Scope: 15 films with (100) faces that contain phosphorus. Quantities: band gap and ionisation energy. Method: PBE, run in GPAW 26.7.0. Before these calculations, all structures had been relaxed with PBEsol.

```
crystal          crystal structure    film  band gap (eV)  ionisation energy (eV)
GaPO4(100)                     I-4   7.4 Å           3.23                   8.195
AlPO4(100)                     I-4   7.6 Å           3.72                   8.091
GaAlP2(100)                 Pmn2_1   7.7 Å           1.94                   5.636
Al4GaP5(100)                   I-4  13.0 Å           0.84                   5.538
Al2GaAsP2(100)                Imm2  11.7 Å           1.13                   5.458
Ga2InP3(100)                  Imm2   7.9 Å           1.29                   5.324
Al2GaAs2P(100)                Imm2   7.9 Å           1.11                   5.318
AlGa2In3P6(100)                 C2  18.0 Å           1.28                   5.262
In2PN(100)                  Pmn2_1   7.6 Å           0.87                   5.251
AlGa2P2N(100)                 Imm2   7.2 Å           0.51                   5.078
Ga5As3P2(100)                 Imm2   5.9 Å           0.29                   5.075
Ga3As2P(100)                  Imm2   5.9 Å           0.28                   5.045
In2CuPS2(100)                I-4m2   8.0 Å           0.33                   4.786
In3SbAsP(100)                 Imm2  10.9 Å           0.53                   4.636
In3AsPN(100)                  Imm2   4.0 Å           0.46                   4.603
```

The band gap is largest for AlPO4(100), at 3.72 eV, and smallest for Ga3As2P(100), at 0.28 eV. Most crystals with a higher ionisation energy also show a larger band gap. Compare Al4GaP5(100) and AlGa2In3P6(100). The ionisation energy is 5.538 eV for Al4GaP5(100) and 5.262 eV for AlGa2In3P6(100), and the band gap is 0.84 eV for Al4GaP5(100) and 1.28 eV for AlGa2In3P6(100). The crystal with the higher ionisation energy thus has the smaller band gap, against the tendency.